Each row is one of 16 crystals of space group R3m that contain molybdenum. The columns hold the shear modulus, transverse speed of sound, elastic constant C11 and elastic constant C13. We calculated them in UPET with PET-OMat-S.

```
crystal    shear modulus (GPa)  transverse speed of sound (km/s)  C11 (GPa)  C13 (GPa)
Mo3N2                    67.35                               2.7        415        252
Nb4MoCN4                 81.71                               3.2        307        224
CrWMoC2                  78.26                               2.7        407        220
WMoC                    109.05                               2.9        438        215
TaWMoC2                 119.51                               3.0        453        212
TiMoHN                  118.39                               4.1        413        189
Ti4MoCN4                145.25                               4.9        471        185
TaNbMo3                  82.47                               2.7        332        182
TaVMoC2                 127.98                               3.6        447        179
GaMo2C                   92.74                               3.3        279        148
MoSiC2                   66.31                               3.5        292        148
ZrWMoC2                 112.20                               3.3        385        146
CoNiMoSi3                63.35                               3.2        240        140
TiVMoC2                 117.18                               4.3        427        139
Co7W3Mo3                118.38                               3.1        419        129
Ni3Ag4Mo                 35.79                               1.9        198         85
```

Ti4MoCN4 has the highest shear modulus in the table, at 145.25 GPa. Ni3Ag4Mo has the lowest shear modulus, at 35.79 GPa. In most cases a higher elastic constant C11 goes with a higher shear modulus. Take Mo3N2 and GaMo2C. The elastic constant C11 of Mo3N2 is higher, 415 GPa against 279 GPa. But its shear modulus is lower, 67.35 GPa against 92.74 GPa. Among the crystals that contain titanium, 3 in all, the mean shear modulus is 126.94 GPa. Among the others it is 88.85 GPa.